Comparison of crystals that contain nickel by degree of spin polarisation near the Fermi level, net spin moment per atom and density of states near the Fermi level

For 8 crystals that contain nickel, the table gives the degree of spin polarisation near the Fermi level, net spin moment per atom and density of states near the Fermi level. These are calculated values, obtained with LDA in CP2K. The crystal structures were relaxed beforehand with PBEsol, a different method from the one used for the values here. The mean atomic mass in the table is taken from the formula, not from the calculations.

\begin{tabular}{lrrrr}
\hline
crystal & degree of spin polarisation (\%) & mean atomic mass (u) & net moment per atom (μB) & DOS within 0.2 eV of the Fermi level (states/eV per atom) \\
\hline
FeNiB (Fmmm) & 15.4 & 41.78 & 0.63 & 0.778 \\
FeNiP4 (P2/m) & 19.2 & 39.74 & 0.09 & 0.197 \\
Fe4Ni (I4/m) & 54.5 & 56.41 & 2.22 & 0.837 \\
TiTlNi (P-62m) & 7.5 & 103.65 & 0.05 & 0.861 \\
Fe3NiB2 (Fmm2) & 15.6 & 41.31 & 1.05 & 0.613 \\
Fe2CoNi (P2/m) & 67.3 & 57.33 & 1.93 & 0.947 \\
FeNi3B2 (Fmm2) & 29.8 & 42.26 & 0.36 & 0.780 \\
Fe4Ni (C2/m) & 48.7 & 56.41 & 2.19 & 0.881 \\
\hline
\end{tabular}

Looking down the table, you will see that a higher degree of spin polarisation near the Fermi level mostly comes with a larger net spin moment per atom, although not in every case. FeNiB runs against this trend. Its net spin moment per atom is larger than that of FeNiP4 (0.63 μB against 0.09 μB), yet its degree of spin polarisation near the Fermi level is lower (15.4 % against 19.2 %). The net spin moment per atom spans a range from 0.05 μB for TiTlNi up to 2.22 μB for Fe4Ni (I4/m), which mark the smallest and largest values in the set.